What follows are the calculated band gap on the k-point mesh and net spin moment per atom of 15 crystals that contain oxygen. The method was r2SCAN, and the program was VASP 6.6.1. These calculations start from structures relaxed with PBE+U. A gap below 0.1 eV counts as zero. Whether all of these crystals can be made is a question these calculations leave open. Some exist only on paper.

```
crystal             gap on the k-point mesh (eV)  net moment per atom (μB)
LaFe7O12 (Im-3)                             0.00                      0.25
Li4Ni3SbO8 (R-3m)                           0.00                      0.31
Mn4NiO5 (Amm2)                              0.00                      0.30
Ta2Mn3O8 (C2/c)                             3.07                      0.00
Rb2K2V2O5 (P2_1/c)                          0.76                      0.00
V3GeO8 (C2)                                 0.00                      0.25
Mn2CoBiO6 (Cmc2_1)                          0.26                      0.40
La3MnGa5O14 (P321)                          2.48                      0.13
Co7BiO12 (Im-3)                             0.56                      0.10
Li5Cr4FeO10 (R-3m)                          0.21                      0.85
Mn3NiP4O16 (Pm)                             0.00                      0.54
Sr6V5O15 (P1)                               0.31                      0.27
Li4TaFe3O8 (P2)                             0.00                      0.31
MnPdBi2O6 (C2/c)                            0.59                      0.00
CrAl7Bi4O18 (P2)                            2.22                      0.10
```

There is a clear tendency here. The net spin moment per atom is usually smaller when the band gap on the k-point mesh is larger. The tendency does not hold for Mn2CoBiO6 and LaFe7O12. Of the two, Mn2CoBiO6 has the larger band gap on the k-point mesh, at 0.26 eV compared with 0.00 eV. But its net spin moment per atom of 0.40 μB is larger than the 0.25 μB of LaFe7O12.